Here we compare mean nearest-neighbour distances for 9 crystals of space group I-4. The values come from calculations with MACE-MPA-0, run in MACE 0.3.16. Mean atomic mass needs no calculation. The formula alone gives it.

```
crystal     mean atomic mass (u)  mean nearest-neighbour distance (Å)
Cr2InAgO8                   37.9                               1.7901
Zn2InPN4                    41.6                               1.8356
Ta2GeSnO8                   56.8                               1.9384
MgCu4O5                     35.8                               1.9649
ZrHfTa2O8                   63.3                               1.9881
InAgGeSe4                   87.3                               2.4840
ZnIn2Se4                    87.3                               2.5473
ZnCu2SiTe4                  91.4                               2.6013
Be2GeSnBi4                 130.7                               2.6030
```

As a rule, a higher mean atomic mass goes with a larger mean nearest-neighbour distance. Some crystals may not follow it. One exception is Zn2InPN4 compared with MgCu4O5. The mean atomic mass of Zn2InPN4 is higher (41.6 u against 35.8 u). Its mean nearest-neighbour distance, 1.8356 Å, is still smaller than the 1.9649 Å of MgCu4O5. The largest mean nearest-neighbour distance belongs to Be2GeSnBi4 (2.6030 Å). The smallest mean nearest-neighbour distance belongs to Cr2InAgO8 (1.7901 Å). Keep in mind one limit. These calculations cannot tell whether every crystal here can be made. Some of them exist only on paper.